Maximum gap near the Fermi level and maximum atomic spin moment of point defects in crystals that contain copper

Calculations with PBE, run in VASP, gave the maximum gap near the Fermi level and maximum atomic spin moment of 8 point defects in crystals that contain copper, which are listed in the table. The calculations started from crystal structures that had been relaxed with PBEsol.

<table>
<tr><th>crystal</th><th>crystal structure</th><th>defect</th><th>max. gap near the Fermi level (eV)</th><th>max. spin moment of an atom (μB)</th></tr>
<tr><td>Ba2CuBrO2</td><td>R-3m</td><td>Ba vacancy, cell of 23 atoms</td><td>2.57</td><td>0.26</td></tr>
<tr><td>InCuO2</td><td>R-3m</td><td>Hg-doped, cell of 28 atoms</td><td>0.38</td><td>0.11</td></tr>
<tr><td>TaCu3S4</td><td>P-43m</td><td>Ni-doped, cell of 32 atoms</td><td>1.58</td><td>0.60</td></tr>
<tr><td>GaInCu2O4</td><td>P-3m1</td><td>Hg-doped, cell of 32 atoms</td><td>0.30</td><td>0.09</td></tr>
<tr><td>ScInCu2O4</td><td>P-3m1</td><td>In vacancy, cell of 31 atoms</td><td>1.63</td><td>0.23</td></tr>
<tr><td>Ba2ScCuO4</td><td>P4/mmm</td><td>Cu vacancy, cell of 31 atoms</td><td>2.31</td><td>0.18</td></tr>
<tr><td>YCuO2</td><td>R-3m</td><td>25% Cd</td><td>1.42</td><td>0.15</td></tr>
<tr><td>AlIn2Cu3O6</td><td>C2/m</td><td>Cu vacancy (4-fold site), cell of 35 atoms</td><td>0.87</td><td>0.15</td></tr>
</table>

In this set, the maximum gap near the Fermi level was largest for the Ba vacancy in Ba2CuBrO2, with 2.57 eV, and smallest for Hg-doped GaInCu2O4, with 0.30 eV. Across the table, the maximum gap near the Fermi level was generally larger for crystals whose maximum atomic spin moment was larger. The tendency did not hold for Ni-doped TaCu3S4 and the Cu vacancy in Ba2ScCuO4. Although the maximum atomic spin moment of Ni-doped TaCu3S4 was larger (0.60 μB, compared with 0.18 μB), its maximum gap near the Fermi level came out smaller (1.58 eV, compared with 2.31 eV). Averaged over the 4 crystals that contain indium, the maximum gap near the Fermi level was 0.79 eV. For the other crystals, the mean was 1.97 eV.